### Maximum atomic spin moment and density of states near the Fermi level for a set of crystals of space group P4/mmm

The following table collects the calculated maximum atomic spin moment and density of states near the Fermi level of 14 crystals of space group P4/mmm. The calculations were carried out in Quantum ESPRESSO at the PBEsol level. The structures used here are those obtained earlier by relaxation with PBE.

```
crystal    max. spin moment of an atom (μB)  DOS within 0.2 eV of the Fermi level (states/eV per atom)
ZrCrN2                                2.510                                                       0.37
HfCrN2                                2.468                                                       0.35
Mn3Zn2Al                              3.023                                                       0.73
MnFePd6                               3.925                                                       0.73
Cu6PdRuN2                             1.309                                                       0.50
KLaRu2Se6                             0.550                                                       1.10
MnGa                                  2.542                                                       0.49
Cr6PdRuN2                             1.859                                                       1.09
HfVN2                                 1.027                                                       0.74
Sr2NbVO6                              1.144                                                       0.31
MnFePt6                               3.837                                                       0.82
Fe2NiIr                               3.096                                                       1.09
Co2NiPt                               1.904                                                       1.09
MnFeNi6                               3.232                                                       0.72
```

The maximum atomic spin moment ranges from 0.550 μB for KLaRu2Se6 to 3.925 μB for MnFePd6. A relation between the density of states near the Fermi level and the maximum atomic spin moment is not apparent from these data. Along MnFeNi6 3.232 μB, MnFePd6 3.925 μB, MnFePt6 3.837 μB, where only one element changes by descending one group of the periodic table, the maximum atomic spin moment neither rises nor falls consistently.

Whether each of these crystals can be synthesized is not decided by such calculations, and some are known only as computed structures.